Crystals that contain silicon: product of resistivity and mean free path, Drude plasma energy, density and formation energy

Listed here are 6 crystals that contain silicon together with their product of resistivity and mean free path, Drude plasma energy, density and formation energy. The values were computed with PBEsol in VASP.

\begin{tabular}{lrrrrr}
\hline
crystal & structure & resistivity × mean free path (×10⁻¹⁶ Ω m²) & Drude plasma energy (eV) & density (g/cm³) & formation energy (eV/atom) \\
\hline
HfPtRuSi2 & I-4m2 & 13.11 & 5.005 & 11.6 & -0.8338 \\
TaNbSi & Fmmm & 19.03 & 3.173 & 10.5 & -0.6173 \\
Nb2CuSi2 & Immm & 14.09 & 4.123 & 7.1 & -0.5783 \\
VWSi2Ge2 & P4/mmm & 21.34 & 3.282 & 8.8 & -0.3103 \\
NiMoSi & half-Heusler & 10.44 & 3.513 & 7.1 & -0.0087 \\
TaVSi2 & P-6m2 & 14.27 & 3.570 & 6.2 & 0.3173 \\
\hline
\end{tabular}

The highest density in the table is that of HfPtRuSi2, at 11.6 g/cm³, and the lowest is that of TaVSi2, at 6.2 g/cm³. The data indicate that a lower formation energy is usually found alongside a higher density. An exception is found in VWSi2Ge2 and Nb2CuSi2: the density of VWSi2Ge2 is higher (8.8 g/cm³ against 7.1 g/cm³), but its formation energy of -0.3103 eV/atom is higher than the -0.5783 eV/atom of Nb2CuSi2.